## Table of refractive index and effective electron mass for crystals that contain oxygen

Calculations with r2SCAN+D4 in the unnamed plane-wave code were carried out for 8 crystals that contain oxygen, and the resulting refractive index and effective electron mass are tabulated below. All structures had been relaxed with r2SCAN before the values were calculated. Mean atomic masses are taken from the chemical formula and are not results of the calculations.

```
crystal          mean atomic mass (u)  long-wavelength refractive index  electron mass (mₑ)
BiBrO (Pnma)                   101.63                              2.40                 0.6
Ba2Ag2O3 (C2/m)                 76.91                              2.06                 0.7
Ba2CuAgO3 (Cm)                  70.58                              2.06                 0.8
Ba2Cu2O3 (C2/m)                 64.25                              2.05                 0.9
SrTe2O6 (Cmcm)                  48.76                              2.03                 1.2
MgZn4O5 (C2/m)                  36.58                              2.08                 0.2
MgZnO2 (P3m1)                   30.42                              1.93                 0.3
Mg5Zn2O7 (C2/m)                 26.02                              1.85                 0.3
```

The highest refractive index in the table is found for BiBrO (2.40), the lowest for Mg5Zn2O7 (1.85). A tendency is seen for the mean atomic mass to be higher in crystals whose refractive index is higher. MgZn4O5 does not follow this tendency. Compared with Ba2Cu2O3, it has the higher refractive index (2.08 against 2.05), but the lower mean atomic mass (36.58 u against 64.25 u).